### Table of volume per atom and density: crystals that contain silicon

This table holds calculated volume per atom and density for 11 crystals that contain silicon. The calculations were done in VASP 6.6.1 at the PBE level. The mean atomic mass column needs no calculation, since it follows from the formula alone.

```
crystal,mean atomic mass (u),volume per atom (Å³),density (g/cm³)
Si3Bi2Te2 (P4mm),108.2,31.94,5.6
Hg2Si (antifluorite),143.1,23.83,10.0
SiAs4 (Pm-3m),65.6,21.41,5.1
MoSi2 (Cmmm),50.7,19.31,4.4
Si7C (Pm),26.1,17.53,2.5
Si2F3 (Pm-3m),22.6,15.26,2.5
Ta2SiOF2 (Cmmm),74.0,14.97,8.2
Ti3NiSi4 (Pmm2),39.3,14.31,4.6
Al3Si2N3 (P1),22.4,12.56,3.0
MgSiN2 (Pna2_1),20.1,10.83,3.1
Si3C2 (P-6m2),21.7,10.62,3.4
```

On the whole, a higher mean atomic mass goes together with a larger volume per atom in this table. One exception is Ta2SiOF2. Its mean atomic mass is higher than that of MoSi2 (74.0 u against 50.7 u), and still its volume per atom, at 14.97 Å³, is smaller than that of MoSi2, at 19.31 Å³. Of the crystals in the table, Si3Bi2Te2 has the largest volume per atom (31.94 Å³) and Si3C2 the smallest (10.62 Å³).